Data set: shear modulus, Debye temperature and density of crystals of space group Pm

For each of 10 crystals of space group Pm, the file records the shear modulus, Debye temperature and density as calculated with PET-OMat-S+D3(BJ) using UPET.

```
crystal,shear modulus (GPa),elastic Debye temperature (K),density (g/cm³)
Si5GeN8,108,825,3.58
Al2AsP,43,443,3.09
Ga4SbAsP2,39,328,4.86
Ga2In2Sb2AsP,25,238,5.34
Zn2TeSe,24,238,5.53
Sr2AlIn3S8,21,265,3.84
Mn3HgSeS3,14,203,4.84
GaSb3Te5Se,14,157,6.51
Mg3Cd3Te4S2,13,182,4.52
Cd4Te2SeS,12,158,5.52
```

Crystals with a higher density generally have a lower Debye temperature, although the pattern is not without exceptions. One counter-example is Ga2In2Sb2AsP, whose density of 5.34 g/cm³ is higher than the 4.52 g/cm³ of Mg3Cd3Te4S2. Even so, its Debye temperature is higher, at 238 K compared with 182 K. Of the crystals listed, Al2AsP has the lowest density (3.09 g/cm³) and GaSb3Te5Se the highest (6.51 g/cm³). Splitting the table, the 4 crystals that contain selenium average 5.60 g/cm³ in density, and the remainder 4.21 g/cm³.